The table below gives the lattice parameter a and elastic constant C11 of 15 crystals of space group P3m1 that contain sulfur. All values come from PBE calculations carried out in VASP. Calculations of this kind do not show whether all of these crystals can be made. Some of them exist only on paper.

```
crystal      a (Å)  C11 (GPa)
Zn5CdSeS5   3.9335      101.8
Zn3HgS4     3.9276       95.5
MgZnCdS3    4.0178       91.4
Zn3CdSe2S2  4.0169       89.8
Zn4Te2SeS   4.1640       82.7
CdHgS2      4.2245       75.9
MgCdSeS     4.2099       72.8
Cd2Hg2SeS3  4.2697       71.3
Cd2SeS      4.2907       70.8
Mg3Cd3Se5S  4.2910       68.5
Cd3TeSeS    4.4167       65.3
Hg3TeSeS    4.4621       61.8
Cd4Te2SeS   4.4897       59.9
Hg4TeSe2S   4.4543       58.4
Hg4Te2SeS   4.5237       54.2
```

The table shows a general tendency for the lattice parameter a to drop as the elastic constant C11 grows. Zn5CdSeS5 and Zn3HgS4 depart from the trend. With an elastic constant C11 of 101.8 GPa, Zn5CdSeS5 exceeds Zn3HgS4 (95.5 GPa), yet the lattice parameter a of Zn5CdSeS5, 3.9335 Å, is larger than that of Zn3HgS4, 3.9276 Å.